Using MACE-MPA-0 in MACE, I worked out the volume per atom and transverse speed of sound for 19 crystals of space group Pm, and these calculated values make up the table below. Whether each of these crystals can be made is not something this type of calculation can show, and some of them exist only on paper.

| crystal | volume per atom (Å³) | transverse speed of sound (km/s) |
|---|---|---|
| Sc2AlGa3N6 | 10.203 | 4.233 |
| Zr3Nb2Cr3N8 | 10.534 | 3.646 |
| ZrTiNb2O8 | 11.076 | 3.189 |
| Co3PdSi3Ge | 12.789 | 3.203 |
| Ta4NbW3C4 | 13.295 | 2.784 |
| Ni3IrSi2Ge2 | 13.537 | 2.821 |
| Ti4Ni3PdSi4 | 13.679 | 3.774 |
| Ni2Pd2Si3Ge | 13.836 | 2.946 |
| CoNi2RuGe4 | 14.048 | 2.651 |
| Ti4Ni2PdPtSi4 | 14.120 | 3.443 |
| NiCu4AgSn2 | 14.946 | 1.890 |
| Ni2Pt2SiGe3 | 14.962 | 2.213 |
| Pt4SiGe3 | 16.358 | 1.924 |
| Ag2AuSn | 19.529 | 1.161 |
| Cd3Ni2AgPtSn3 | 19.998 | 1.650 |
| In3AsPN | 23.265 | 2.202 |
| Al2In2AsP3 | 24.123 | 2.929 |
| Ga7SbAs8 | 24.555 | 2.009 |
| Na10In2Se7S | 26.787 | 1.704 |

In most cases a higher transverse speed of sound goes with a smaller volume per atom. One exception concerns Al2In2AsP3 and NiCu4AgSn2. The transverse speed of sound is higher for Al2In2AsP3 (2.929 km/s) than for NiCu4AgSn2 (1.890 km/s), while the volume per atom of Al2In2AsP3, at 24.123 Å³, is larger than that of NiCu4AgSn2, at 14.946 Å³. Na10In2Se7S comes out with the largest volume per atom in the table, 26.787 Å³, whilst Sc2AlGa3N6 has the smallest volume per atom, 10.203 Å³.